## Calculated electron affinity and minimum direct gap of films with (11-20) faces

The table below gives the electron affinity and minimum direct gap of 11 films with (11-20) faces, calculated with LDA in VASP. All crystal structures were relaxed beforehand with r2SCAN.

| crystal | crystal structure | film | electron affinity (eV) | minimum direct gap (eV) |
|---|---|---|---|---|
| Hg2TeS(11-20) | R3m | 4.4 Å | 4.30 | 1.21 |
| Al2GaAs3(11-20) | P3m1 | 10.1 Å | 4.63 | 1.08 |
| ZnHgSe2(11-20) | P3m1 | 8.3 Å | 4.73 | 1.14 |
| Zn2TeS(11-20) | R3m | 6.1 Å | 3.96 | 1.79 |
| MgCdTe2(11-20) | P3m1 | 6.9 Å | 3.80 | 2.03 |
| CdHgTeSe(11-20) | P3m1 | 4.6 Å | 4.05 | 1.69 |
| Ga2PN(11-20) | R3m | 5.3 Å | 4.82 | 0.71 |
| HgGeS(11-20) | P3m1 | 10.7 Å | 4.47 | 1.19 |
| BeCdHgSe3(11-20) | P3m1 | 8.1 Å | 4.64 | 1.25 |
| InCdSbS(11-20) | R3m | 11.0 Å | 4.42 | 0.74 |
| CdTe(11-20) | wurtzite | 13.8 Å | 4.33 | 1.20 |

On the whole, a larger electron affinity goes with a smaller minimum direct gap. The tendency does not hold for BeCdHgSe3(11-20) and InCdSbS(11-20). Here the crystal with the larger electron affinity, BeCdHgSe3(11-20) (4.64 eV against 4.42 eV), has the larger minimum direct gap (1.25 eV against 0.74 eV).

The minimum direct gap ranges from 0.71 eV for Ga2PN(11-20) to 2.03 eV for MgCdTe2(11-20). Averaged over the 5 crystals that contain tellurium, the minimum direct gap is 1.58 eV. For the others the mean is 1.02 eV.